Computed density of states near the Fermi level, maximum atomic spin moment and work function of selected films with (001) faces

For this report I calculated the density of states near the Fermi level, maximum atomic spin moment and work function of 6 films with (001) faces, using vdW-DF-cx in SIESTA, and the results are gathered in the table below. Prior to the calculations reported here, each structure was relaxed with PBE.

| crystal | crystal structure | film | DOS within 0.2 eV of the Fermi level (states/eV per atom) | max. spin moment of an atom (μB) | work function (eV) |
|---|---|---|---|---|---|
| Fe3Ni2(001) | Immm | 13.3 Å | 0.9 | 2.61 | 3.9 |
| Co3Cu2(001) | Immm | 19.0 Å | 1.1 | 1.61 | 4.3 |
| FeCo4(001) | Immm | 6.3 Å | 1.1 | 2.68 | 4.1 |
| CoNiPt(001) | P2/m | 6.4 Å | 1.3 | 1.91 | 5.0 |
| NiPd(001) | Pmmn | 16.2 Å | 1.8 | 0.86 | 4.6 |
| Ni3Pt2(001) | C2/m | 4.2 Å | 1.9 | 0.95 | 4.6 |

In most cases a higher density of states near the Fermi level goes with a larger work function. One exception concerns Ni3Pt2(001) and CoNiPt(001). The density of states near the Fermi level is higher for Ni3Pt2(001) (1.9 states/eV per atom) than for CoNiPt(001) (1.3 states/eV per atom), while the work function of Ni3Pt2(001), at 4.6 eV, is smaller than that of CoNiPt(001), at 5.0 eV. Of the crystals in the table, Ni3Pt2(001) has the highest density of states near the Fermi level (1.9 states/eV per atom) and Fe3Ni2(001) has the lowest density of states near the Fermi level (0.9 states/eV per atom).